### Maximum atomic spin moment and gap between filled and empty levels for a set of point defects in crystals that contain fluorine

The table lists the maximum atomic spin moment and gap between filled and empty levels of 14 point defects in crystals that contain fluorine, calculated with PBEsol in GPAW. Before these calculations, the crystal structures were relaxed with PBE.

| crystal | crystal structure | defect | max. spin moment of an atom (μB) | gap between filled and empty levels (eV) |
|---|---|---|---|---|
| BaFeF4 | Cmc2_1 | Cu-doped, cell of 24 atoms | 3.7 | 0.000 |
| NaAuF4 | I4/mcm | Sn-doped, cell of 24 atoms | 0.6 | 0.564 |
| KBe2BO3F2 | R32 | B vacancy, cell of 35 atoms | 0.5 | 0.000 |
| Cs2NaYF6 | Fm-3m | 8.33% S | 0.4 | 0.246 |
| BaClF | P4/nmm | S-doped, cell of 24 atoms | 0.4 | 0.377 |
| BeF2 | P3_121 | Ga-doped, cell of 27 atoms | 0.4 | 0.839 |
| LiPF6 | R-3 | Li interstitial, +3% biaxial strain in the (0001) plane, cell of 33 atoms | 0.3 | 0.751 |
| BaIF | P4/nmm | Te-doped, cell of 24 atoms | 0.3 | 0.155 |
| Na2CaOF2 | P4/mmm | Ca vacancy, cell of 23 atoms | 0.3 | 0.000 |
| MgF2 | P4_2/mnm | Mg vacancy, cell of 23 atoms | 0.3 | 0.000 |
| Rb3NaMg4F12 | Im-3m | Cu interstitial, cell of 41 atoms | 0.2 | 0.415 |
| Y2P3H6F3 | P321 | P interstitial, cell of 43 atoms | 0.2 | 0.418 |
| KNbF6 | P4_2/mcm | Sn-doped, cell of 32 atoms | 0.1 | 0.000 |
| CaF2 | fluorite | F vacancy, cell of 23 atoms | 0.0 | 0.617 |

In this table, gap between filled and empty levels and maximum atomic spin moment show no clear relation.